Using VASP 6.6.1 and PBE+D3(BJ), the outward shift of the neighbours, maximum shift of a host atom, maximum gap near the Fermi level and defect formation energy were calculated for 12 point defects in crystals that contain sulfur. The results are tabulated below.

```
crystal    crystal structure                                                                        defect  mean outward shift of neighbours (Å)  max. shift of a host atom (Å)  max. gap near the Fermi level (eV)  defect formation energy (eV)
AlPSe2S2                 P-4                                            Al-on-P antisite, cell of 24 atoms                                   0.2                            0.2                                 1.7                           0.4
W3MoSe4S4                 Pm                              Se-on-W antisite (site 1 of 3), cell of 24 atoms                                   0.1                            0.1                                 0.3                           5.5
Sn2SeS3                 P3m1                              Se-on-S antisite (site 3 of 6), cell of 36 atoms                                   0.0                            0.0                                 0.6                           0.2
W2Se3S                  P3m1                                            Se-on-S antisite, cell of 24 atoms                                   0.0                            0.0                                 0.8                           0.5
W3MoS8                  Pmm2                               S-on-W antisite (site 2 of 3), cell of 24 atoms                                   0.0                            0.1                                 0.2                           5.7
WMoS4                  P-6m2                                            W-on-Mo antisite, cell of 24 atoms                                   0.0                            0.0                                 0.8                           0.2
Sb2S3                   R-3m  S-on-Sb antisite, +1.5% biaxial strain in the (0001) plane, cell of 35 atoms                                   0.0                            0.2                                 0.5                           1.2
Mo4Se3S5                P3m1                                    Se vacancy (site 1 of 3), cell of 35 atoms                                   0.0                            0.0                                 0.2                           2.7
WMoSe3S                 P3m1                                                   S vacancy, cell of 23 atoms                                   0.0                            0.1                                 0.5                           3.8
PtSn2S6                P-3m1                                            S-on-Sn antisite, cell of 36 atoms                                  −0.1                            0.1                                 0.6                           2.7
Sb4Se3SI4                 Pm                              Se-on-I antisite (site 3 of 4), cell of 24 atoms                                  −0.2                            0.2                                 1.2                           1.7
In2SeS                   R3m                          In vacancy (next to 1 In and 3 Se), cell of 27 atoms                                  −0.8                            1.2                                 0.9                           2.6
```

Crystals with a larger maximum gap near the Fermi level tend to have a lower defect formation energy, although the trend is not without exceptions. A case that does not fit is the comparison of the Se-on-I antisite in Sb4Se3SI4 (maximum gap near the Fermi level 1.2 eV, defect formation energy 1.7 eV) with the Se-on-S antisite in Sn2SeS3 (maximum gap near the Fermi level 0.6 eV, defect formation energy 0.2 eV), where the larger maximum gap near the Fermi level is accompanied by a higher defect formation energy. All defects considered here are neutral. Their energies are given for atoms exchanged with the pure elements.